Crystals of space group Cmmm that contain molybdenum: calculated formation energy and lattice parameter a

Listed below are 10 crystals of space group Cmmm that contain molybdenum together with their formation energy and lattice parameter a, as calculated with LDA using GPAW 26.7.0. Unlike the other columns, the mean atomic mass is obtained from the formula rather than from the calculations.

| crystal | formation energy (eV/atom) | a (Å) | mean atomic mass (u) |
|---|---|---|---|
| VMoGe4 | -0.24 | 4.59 | 72.9 |
| VMo | -0.10 | 3.02 | 73.4 |
| TiNbMo2 | -0.09 | 3.15 | 83.2 |
| TiMo3 | -0.08 | 3.10 | 83.9 |
| TaNbMo2 | -0.10 | 3.17 | 116.4 |
| NbWMo2 | -0.06 | 3.14 | 117.2 |
| TaMo3 | -0.08 | 3.13 | 117.2 |
| WMo3 | 0.00 | 3.12 | 117.9 |
| WMo2 | -0.01 | 4.41 | 125.2 |
| WMo | -0.01 | 3.12 | 139.9 |

The lattice parameter a ranges from 3.02 Å for VMo to 4.59 Å for VMoGe4. Here the lattice parameter a varies without clear regard to the formation energy.